# Computed Young's modulus, lattice parameter a and c-axis lattice thermal conductivity at 300 K for crystals of space group P-4m2 that contain arsenic

For 6 crystals of space group P-4m2 that contain arsenic, the Young's modulus, lattice parameter a and c-axis lattice thermal conductivity at 300 K were calculated with PET-OMat-S using UPET 0.3.1, and the results are given in the following table.

```
crystal  Young's modulus (GPa)   a (Å)  c-axis lattice thermal conductivity at 300 K (W/(m K))
B2SbAs                   216.7  3.5747                                                     180
AlBAs2                   148.0  3.6929                                                      69
Al3AsP2                  110.8  3.9461                                                      27
Al2AsP                   107.1  3.9725                                                      45
GaAlAs2                   98.0  4.0627                                                      32
In3AsP2                   74.5  4.2675                                                      22
```

Without exception, ranking the crystals by Young's modulus gave the opposite sequence to ranking them by lattice parameter a. The 3 crystals that contain phosphorus had a mean lattice parameter a of 4.0620 Å, compared with 3.7768 Å for the others. Of the crystals in the table, In3AsP2 had the largest lattice parameter a, at 4.2675 Å, and B2SbAs the smallest, at 3.5747 Å.